Lattice parameter a, density and density of states near the Fermi level of crystals of space group R3m that contain nitrogen

Here we have 11 crystals of space group R3m that contain nitrogen, and for each of them the lattice parameter a, density and density of states near the Fermi level as calculated with PBE. The calculations were run in CP2K 2026.2.

| crystal | a (Å) | density (g/cm³) | DOS within 0.2 eV of the Fermi level (states/eV per atom) |
|---|---|---|---|
| TaNb2VN4 | 3.090 | 9.49 | 0.601 |
| VWCN | 3.034 | 10.95 | 0.440 |
| HfNbCN | 3.193 | 10.65 | 0.336 |
| ZrNbSiN | 3.322 | 6.28 | 0.332 |
| Hf2CN | 3.511 | 10.46 | 0.323 |
| TaWCN | 3.131 | 14.99 | 0.318 |
| AlInSbN | 3.956 | 5.13 | 0.240 |
| Al2Ga2AsN3 | 3.290 | 4.75 | 0.158 |
| In4As2PN | 4.150 | 5.33 | 0.102 |
| Al2Ga3As3N2 | 3.722 | 4.62 | 0.088 |
| Ga4AsP2N | 3.800 | 4.60 | 0.063 |

As a rule, though not a strict one, the crystals with a higher density of states near the Fermi level are those with a smaller lattice parameter a. One exception is ZrNbSiN compared with TaWCN. Although the density of states near the Fermi level of ZrNbSiN is higher, at 0.332 states/eV per atom against 0.318 states/eV per atom, its lattice parameter a of 3.322 Å is larger than the 3.131 Å of TaWCN. Likewise, when we compare Hf2CN with Al2Ga2AsN3, Hf2CN has the higher density of states near the Fermi level of the two, at 0.323 states/eV per atom versus 0.158 states/eV per atom, whereas its lattice parameter a, 3.511 Å, is larger than that of Al2Ga2AsN3, which is 3.290 Å. The mean density of states near the Fermi level is 0.103 states/eV per atom for the 4 crystals that contain arsenic and 0.370 states/eV per atom for all the others.

These results say nothing about whether every crystal here can be made, and some of them exist only on paper.